**Crystals that contain oxygen compared by density and volume per atom**

For 7 crystals that contain oxygen, we calculated density and volume per atom with PET-OMAD-S, using UPET. The results are given in the following table. Only the mean atomic mass is not a calculated quantity here. It is fixed by the formula.

```
crystal,structure,mean atomic mass (u),density (g/cm³),volume per atom (Å³)
TiNbPb2O6,P4/mmm,65.1,8.536,12.667
Hf3TiO8,Pmmm,59.3,9.612,10.240
Zr4TeO7,Pmm2,50.4,5.947,14.065
YCoO3,R-3c,39.2,6.545,9.937
ZrSiO4,P-3m1,30.6,2.256,22.483
KNaTiO3,C2/c,26.3,3.074,14.223
CO2,C222_1,14.7,3.085,7.897
```

When the crystals are compared pairwise, the one with the higher density mostly has the higher mean atomic mass too. Against this trend, CO2 has a higher density than ZrSiO4 (3.085 g/cm³ versus 2.256 g/cm³), and still the mean atomic mass of CO2 is lower: 14.7 u against 30.6 u.

Although the atoms of ZrSiO4 are heavier than those of CO2, ZrSiO4 is the less dense of the two. This follows from the volume per atom, which is 22.483 Å³ for ZrSiO4 and 7.897 Å³ for CO2. Since density is mean atomic mass over volume per atom, the larger volume outweighs the heavier atoms. Crystals that contain titanium, of which there are 3, show a mean density of 7.074 g/cm³, while the other crystals average 4.458 g/cm³.